For this entry we calculated the minimum direct gap and ionisation energy of 7 sheets that contain scandium, using PBEsol as implemented in GPAW 26.7.0. The atomic positions and cell shapes used here were obtained earlier with PBE.

```
crystal	minimum direct gap (eV)	ionisation energy (eV)
LiScCl4	3.06	7.88
ScBiS3	2.03	6.60
ScBiTeSe2	1.00	5.95
Sc2Sb2Te3SeS2	1.37	5.42
ScBi2SbTe4Se2	1.13	5.30
Sc2SnTe4	0.99	5.20
ScSb3Te6	1.08	5.12
```

On the whole, the minimum direct gap goes up as the ionisation energy goes up. Expect some exceptions. For ScBiTeSe2 and ScBi2SbTe4Se2 the rule breaks down. The ionisation energy is 5.95 eV for ScBiTeSe2 and 5.30 eV for ScBi2SbTe4Se2, while the minimum direct gap is 1.00 eV for ScBiTeSe2 and 1.13 eV for ScBi2SbTe4Se2, so the minimum direct gap of ScBiTeSe2 is smaller. The largest minimum direct gap belongs to LiScCl4, with 3.06 eV, and the smallest minimum direct gap to Sc2SnTe4, with 0.99 eV.